Here we turn to 12 films that contain calcium. Their ionisation energy, electron affinity, minimum direct gap and surface energy, as calculated with PBE in SIESTA, are listed in the table that follows.

```
crystal,crystal structure,film,ionisation energy (eV),electron affinity (eV),minimum direct gap (eV),surface energy (J/m²)
CaWO4(001),I4_1/a,11.5 Å,7.3,3.428,3.873,0.5
SrCaTi2O6(100),I-42m,8.2 Å,5.8,3.401,2.400,1.0
CaGa2GeTe(11-20),P6_3mc,4.2 Å,4.0,3.367,0.679,0.5
CaCuP(11-20),P6_3/mmc,6.1 Å,3.8,3.293,0.492,1.3
CaAl2GaAs(11-20),P3m1,4.2 Å,4.0,3.267,0.850,0.7
CaMgC4(010),Cm,5.5 Å,5.7,3.216,2.452,0.6
SrCa2BiP(110),P4/mmm,12.3 Å,3.2,2.922,0.630,0.5
CaMg2Bi2(11-20),P-3m1,4.7 Å,4.3,2.889,1.438,0.5
SrCaPBr(110),P4/mmm,12.3 Å,2.8,2.154,0.683,0.3
CaLiAs(10-10),P-62m,18.6 Å,2.4,1.321,1.091,1.0
CaH2(010),Pnma,5.3 Å,4.4,0.937,3.508,0.7
Ca2As(100),I4/mmm,4.6 Å,1.2,0.754,0.553,0.6
```

Of the crystals in the table, CaWO4(001) has the largest minimum direct gap, 3.873 eV, and CaCuP(11-20) the smallest, 0.492 eV. On the whole, crystals with a larger minimum direct gap also tend to have a higher ionisation energy, although the trend is not without exceptions. CaLiAs(10-10) is one case that doesn't fit. Its minimum direct gap of 1.091 eV is larger than the 0.679 eV of CaGa2GeTe(11-20). Its ionisation energy of 2.4 eV is lower than the 4.0 eV of CaGa2GeTe(11-20).